**Calculated formation energy, lattice parameter a and band gap for crystals of space group P31m**

For 14 crystals of space group P31m, I give the formation energy, lattice parameter a and band gap below. These are calculated values, obtained with LDA as implemented in CP2K. I took the mean atomic mass from the formula, not from the calculations.

```
crystal,mean atomic mass (u),formation energy (eV/atom),a (Å),band gap (eV)
Al5GaN6,24.1,-1.6204,5.36,4.08
Al2GaB3N6,20.0,-1.1620,4.90,4.00
Ge5SnC6,46.2,0.4787,5.59,2.49
AlGa5N6,38.3,-0.9692,5.46,2.37
Al3GaIn2N6,38.7,-1.0153,5.60,1.65
SiGe5Sn3C9,47.5,0.5412,5.69,1.30
Si5GeSn3C9,37.6,0.3053,5.59,0.91
AlGa5Sb6,92.2,-0.1472,7.40,0.16
Al2Ga3InAs3N3,53.7,-0.4436,6.17,0.00
In6As5N,89.8,-0.1557,7.15,0.00
Al2Ga3InSb3N3,65.4,-0.2645,6.31,0.00
Al6As3PN2,37.1,-0.6769,6.28,0.00
Al6As2PN3,32.1,-0.7434,6.02,0.00
AlGa2In3Sb6,103.5,-0.1055,7.65,0.00
```

Averaged over the 4 crystals that contain arsenic, the band gap is 0.00 eV, against 1.70 eV for the rest. As a rule, the lattice parameter a is smaller where the band gap is larger, with some exceptions. AlGa5Sb6 and Al2Ga3InAs3N3 do not fit the tendency. With 0.16 eV against 0.00 eV, AlGa5Sb6 has the larger band gap, while its lattice parameter a of 7.40 Å is larger than the 6.17 Å of Al2Ga3InAs3N3. With LDA, band gaps are usually underestimated relative to measurement.